We calculated the maximum gap near the Fermi level and maximum atomic spin moment of 11 point defects in crystals that contain oxygen with PBEsol, using the unnamed plane-wave code. The results are given in the table.

<table>
<tr><th>crystal</th><th>crystal structure</th><th>defect</th><th>max. gap near the Fermi level (eV)</th><th>max. spin moment of an atom (μB)</th></tr>
<tr><td>MgO</td><td>rock salt</td><td>6.25% Nb</td><td>4.01</td><td>1.6</td></tr>
<tr><td>TiO2</td><td>Pbcn</td><td>25% Ga</td><td>2.21</td><td>0.3</td></tr>
<tr><td>Ti3VO8</td><td>Cm</td><td>O vacancy (site 7 of 8), cell of 35 atoms</td><td>1.95</td><td>1.1</td></tr>
<tr><td>ThHfSi2O8</td><td>I-4m2</td><td>P-doped, cell of 36 atoms</td><td>1.78</td><td>0.3</td></tr>
<tr><td>K2TaSbO6</td><td>Fm-3m</td><td>middle pair of N dopants, cell of 40 atoms</td><td>1.55</td><td>1.1</td></tr>
<tr><td>BSbO4</td><td>I4_1/amd</td><td>25% Mo</td><td>1.54</td><td>0.5</td></tr>
<tr><td>Mg3MnO4</td><td>C2/m</td><td>Mg-on-Mn antisite, cell of 32 atoms</td><td>1.40</td><td>4.0</td></tr>
<tr><td>In2CdO4</td><td>spinel</td><td>25% Mg</td><td>1.35</td><td>0.1</td></tr>
<tr><td>Ta3NbO10</td><td>Amm2</td><td>N-doped, cell of 28 atoms</td><td>1.26</td><td>0.5</td></tr>
<tr><td>SnO2</td><td>Pbcn</td><td>25% Mn</td><td>1.20</td><td>2.5</td></tr>
<tr><td>NbVO5</td><td>Cc</td><td>5% N</td><td>0.90</td><td>0.5</td></tr>
</table>

In this set, the maximum atomic spin moment does not follow the maximum gap near the Fermi level in any clear way. At 4.01 eV, the maximum gap near the Fermi level of MgO with 6.25% Nb is the largest in the set. The maximum gap near the Fermi level of NbVO5 with 5% N is the smallest, at 0.90 eV.